Calculations with rSCAN in VASP 6.6.1 provide the volume per atom, density and density of states near the Fermi level of the 16 crystals that contain silicon gathered in the table below. Of the quantities in the table, only the mean atomic mass is not a calculated result, being given by the formula of each crystal.

```
crystal               mean atomic mass (u)  volume per atom (Å³)  density (g/cm³)  DOS within 0.2 eV of the Fermi level (states/eV per atom)
WSi2 (I4/mmm)                           80                 13.39             9.92                                                       0.07
Ni2PtIrSi2Ge2 (Pm)                      88                 14.01            10.46                                                       0.24
Pd2Si (P6_3/mmc)                        80                 14.15             9.43                                                       0.41
ScRe2SiC (Cmcm)                         91                 14.89            10.20                                                       0.43
TiPt6Si2 (P-6)                         142                 14.99            15.68                                                       0.21
YRe2SiC (Cmcm)                         100                 15.50            10.74                                                       0.42
VPtSi (half-Heusler)                    91                 16.19             9.37                                                       0.67
LaNi2Si2 (I4/mmm)                       62                 16.20             6.41                                                       0.74
LuPd2Si2 (I4/mmm)                       89                 16.54             8.92                                                       0.45
MgSiAs2 (R-3m)                          51                 18.74             4.48                                                       0.37
YSi2 (P6/mmm)                           48                 19.02             4.22                                                       0.55
InSi (I-4m2)                            71                 21.16             5.61                                                       0.45
LiY2Si2 (P4/mbm)                        48                 21.43             3.73                                                       0.58
SrAl2Si2 (P-3m1)                        40                 22.53             2.92                                                       0.09
InSi (wurtzite)                         71                 26.82             4.42                                                       0.48
SiGeSn2 (R3m)                           85                 28.22             4.97                                                       0.15
```

Comparing the volume per atom with the density, one finds that a larger volume per atom goes with a lower density in most of the table. Compare TiPt6Si2 and WSi2. Although the volume per atom of TiPt6Si2 is larger (14.99 Å³ against 13.39 Å³), its density (15.68 g/cm³) is higher than the 9.92 g/cm³ of WSi2. That TiPt6Si2 is denser than WSi2 despite its larger volume per atom follows from the heavier atoms of TiPt6Si2. Their mean mass is 142 u, compared with 80 u for WSi2, and because density equals mean atomic mass over volume per atom, this is the whole reason. Averaged over the 3 crystals that contain platinum, the volume per atom comes to 15.06 Å³, compared with 19.12 Å³ for the remainder.